# Computed minimum direct gap, maximum zone-centre phonon frequency without LO shift, volume per atom and effective electron mass in crystals that contain bromine

The following table gives the minimum direct gap, maximum zone-centre phonon frequency without LO shift, volume per atom and effective electron mass of 10 crystals that contain bromine. Every value in it was calculated with PBEsol in VASP.

| crystal | structure | minimum direct gap (eV) | max. phonon at Γ, no LO shift (cm⁻¹) | volume per atom (Å³) | electron mass (mₑ) |
|---|---|---|---|---|---|
| La2Br3F3 | P-6 | 3.616 | 343.1 | 21.28 | 1.41 |
| Cs2IBrO6 | Cm | 3.082 | 783.5 | 19.60 | 0.67 |
| CaBrCl | Cmmm | 4.711 | 230.7 | 30.16 | 0.64 |
| Li2PdBr4 | P4/mmm | 0.626 | 280.6 | 24.87 | 0.55 |
| Cs2BrF | P4/mbm | 3.986 | 205.3 | 34.13 | 0.37 |
| Rb2SnBr4Cl2 | I4/mmm | 1.344 | 287.8 | 31.84 | 0.36 |
| Cs2BrCl | Heusler | 4.788 | 94.8 | 36.15 | 0.32 |
| Li2SnBr4Cl2 | I4/mmm | 1.380 | 320.9 | 28.20 | 0.30 |
| Cu2BrCl | Pmc2_1 | 0.541 | 249.9 | 20.13 | 0.17 |
| CsAuBr3 | I4/mmm | 0.398 | 236.2 | 32.90 | 0.12 |

If we sort the table by maximum zone-centre phonon frequency without LO shift, Cs2BrCl comes at one end with 94.8 cm⁻¹ and Cs2IBrO6 at the other with 783.5 cm⁻¹. On the whole, crystals with a larger volume per atom have a lower maximum zone-centre phonon frequency without LO shift, though the rule is not strict. I would point to Li2SnBr4Cl2 and Cu2BrCl as a case that goes against this. Although Li2SnBr4Cl2 has the larger volume per atom (28.20 Å³, compared with 20.13 Å³), its maximum zone-centre phonon frequency without LO shift (320.9 cm⁻¹) is higher than that of Cu2BrCl (249.9 cm⁻¹).